Below are 10 crystals of space group P4/mmm with their Young's modulus, bulk modulus and maximum zone-centre phonon frequency without LO shift. Each value was calculated in SevenNet with SevenNet-0.

| crystal | Young's modulus (GPa) | bulk modulus (GPa) | max. phonon at Γ, no LO shift (cm⁻¹) |
|---|---|---|---|
| LaTiAl2O6 | 237.2 | 219.5 | 952.33 |
| Zr2SnPbO6 | 171.4 | 161.0 | 738.47 |
| Fe2SnPbO6 | 75.6 | 128.4 | 545.33 |
| Mn2FeSnC | 139.8 | 193.4 | 476.37 |
| FePbCO2 | 93.5 | 92.1 | 473.39 |
| Ba2GaAuO4 | 102.2 | 81.5 | 358.43 |
| Mn2FePt | 134.1 | 101.1 | 244.26 |
| TiNbCo6 | 155.4 | 190.1 | 235.40 |
| TiCo6Mo | 148.3 | 193.2 | 232.55 |
| In2TeSe | 33.2 | 43.0 | 102.75 |

Among these crystals, the bulk modulus of LaTiAl2O6 is highest, at 219.5 GPa. The bulk modulus of In2TeSe is lowest, at 43.0 GPa. Crystals with a higher bulk modulus mostly have a higher Young's modulus as well. There are exceptions. Mn2FeSnC is an exception. Its bulk modulus is higher than that of Zr2SnPbO6 (193.4 GPa against 161.0 GPa). Yet its Young's modulus is lower: 139.8 GPa against 171.4 GPa. Of the crystals listed, 3 contain titanium. On average their bulk modulus is 200.9 GPa. The other crystals average 114.4 GPa.